Using FLEUR MaX-R8.1 with PBEsol, I obtained maximum atomic spin moment and degree of spin polarisation near the Fermi level for 19 crystals that contain platinum. These are listed in the table. The geometries had been relaxed with PBE before I ran these calculations. I derived the mean atomic mass from each formula. It is not a calculated result.

```
crystal,structure,max. spin moment of an atom (μB),degree of spin polarisation (%),mean atomic mass (u)
Al2CoPt,P4/mmm,0.75,12.1,77.0
Fe3Co2Pt,Cmmm,2.85,70.3,80.1
TiAlCoPt,Pmmm,0.87,26.9,82.2
Mn5Co3Pt2,P4/mmm,3.71,57.0,84.2
Fe4NiPd2Pt,C2/m,2.89,53.1,86.2
Mn3Co3Pt2,P-4m2,3.19,1.4,91.5
MnFe2CoPt2,P2/m,3.36,48.1,102.6
CoNiPtRu,Pmmm,1.62,4.2,103.4
Ni2Pt,Immm,0.74,71.7,104.2
Fe5Pt2Os,Cmmm,2.69,1.5,107.5
CrFeNi3Pt3,P-4m2,3.10,21.4,108.6
MnCoNi3Pt3,P-4m2,3.64,56.2,109.4
Hf2CoPt3Si4,C222,0.66,11.8,111.3
LaFePtSn2,I-4m2,2.48,47.2,125.5
Fe2NiPt3,P2/m,3.03,54.6,125.9
FeCoPt2,Pmmm,2.93,59.9,126.2
CoPt,CsCl type,1.98,86.4,127.0
NiPt2Ru,P4/mmm,0.31,20.1,137.5
MnPt4,I4/mmm,3.52,30.6,167.1
```

The largest value of degree of spin polarisation near the Fermi level in this set, 86.4 %, is that of CoPt. The smallest, 1.4 %, is that of Mn3Co3Pt2. Comparing the maximum atomic spin moment with the degree of spin polarisation near the Fermi level, I find no consistent pattern. I obtain almost equal maximum atomic spin moments for Al2CoPt and Ni2Pt, 0.75 μB and 0.74 μB, yet a degree of spin polarisation near the Fermi level of 12.1 % for Al2CoPt and 71.7 % for Ni2Pt.